For 14 point defects in crystals that contain potassium, the maximum atomic spin moment and outward shift of the neighbours were calculated with r2SCAN, using the unnamed code, and are collected in the table that follows.

| crystal | crystal structure | defect | max. spin moment of an atom (μB) | mean outward shift of neighbours (Å) |
|---|---|---|---|---|
| K2WO4 | C2/m | W vacancy, cell of 27 atoms | 1.435 | -0.599 |
| KClO3 | R3m | Cl vacancy, cell of 44 atoms | 0.299 | -0.447 |
| K2BrClO6 | R3m | Cl vacancy, cell of 69 atoms | 0.298 | -0.412 |
| K4BrCl3 | R-3m | Br vacancy, +1% biaxial strain in the (0001) plane, cell of 31 atoms | 0.015 | -0.021 |
| KZn2BBr2O3 | R32 | B vacancy, cell of 35 atoms | 0.786 | 0.033 |
| KMgF3 | cubic perovskite | Mg vacancy, cell of 39 atoms | 0.230 | 0.078 |
| KZnF3 | cubic perovskite | K vacancy, cell of 34 atoms | 0.064 | 0.082 |
| K2NbSbO6 | Pmm2 | Sb vacancy, cell of 39 atoms | 0.727 | 0.099 |
| KCl | Immm | K vacancy, −1% biaxial strain in the (110) plane, cell of 31 atoms | 0.117 | 0.100 |
| K6Si2O7 | P2_1/c | K vacancy (site 1 of 3), cell of 29 atoms | 0.093 | 0.133 |
| KBiS2 | R-3m | Bi-on-S antisite, cell of 28 atoms | 0.246 | 0.165 |
| KBe2BO3F2 | R32 | K vacancy, cell of 35 atoms | 0.101 | 0.167 |
| KLaHf2O6 | I-42m | La-on-Hf antisite, cell of 40 atoms | 0.088 | 0.183 |
| KLiTa2O6 | R3 | Ta vacancy (site 1 of 2), cell of 29 atoms | 1.016 | 0.366 |

For these crystals, knowing the maximum atomic spin moment tells us little about the outward shift of the neighbours. Among these crystals, the Ta vacancy in KLiTa2O6 has the largest outward shift of the neighbours and the W vacancy in K2WO4 the smallest. Grouping the table, we obtain a mean outward shift of the neighbours of -0.195 Å for the 4 crystals that contain chlorine and of 0.071 Å for all others.